### Distance to the site's neighbours, change in volume per atom and substitution energy of platinum-doped crystals

We calculated the distance to the site's neighbours, change in volume per atom and substitution energy of 8 platinum-doped crystals. The method was SevenNet-l3i5. The program was SevenNet. The results are collected in the table below.

| crystal | crystal structure | defect | mean distance to neighbours (Å) | change in volume (%) | substitution energy (eV) |
|---|---|---|---|---|---|
| CuPN2 | I-42d | Pt-doped, cell of 32 atoms | 2.208 | 2.2 | 2.60 |
| InCuSe2 | I-42d | Pt-doped, cell of 32 atoms | 2.522 | 1.0 | 1.04 |
| Li3Au | Fm-3m | Pt-doped, cell of 32 atoms | 2.689 | −2.1 | −0.07 |
| Mg3Ni20B6 | Fm-3m | Pt-doped, cell of 29 atoms | 2.168 | 2.1 | −0.28 |
| NiAg | R-3m | Pt-doped, cell of 32 atoms | 2.714 | −0.6 | −0.40 |
| Al3Pd2 | P-3m1 | Pt-doped, cell of 30 atoms | 2.704 | 0.0 | −0.64 |
| HfNi2 | cubic Laves | Pt-doped, cell of 24 atoms | 2.547 | 1.9 | −0.69 |
| Ti | hcp | Pt-doped, cell of 36 atoms | 2.830 | −0.6 | −2.09 |

Now compare the change in volume per atom with the distance to the site's neighbours. Crystals with a larger change in volume per atom mostly have a smaller distance to the site's neighbours. This is a tendency, not a strict rule. Be careful with this trend. For Pt-doped NiAg, the change in volume per atom is −0.6 % and the distance to the site's neighbours is 2.714 Å. For Pt-doped Li3Au, the change in volume per atom is −2.1 % and the distance to the site's neighbours is 2.689 Å. Here the larger change in volume per atom comes with a distance to the site's neighbours that is larger. Each defect is neutral. Any atom that is added or removed is exchanged with its pure element.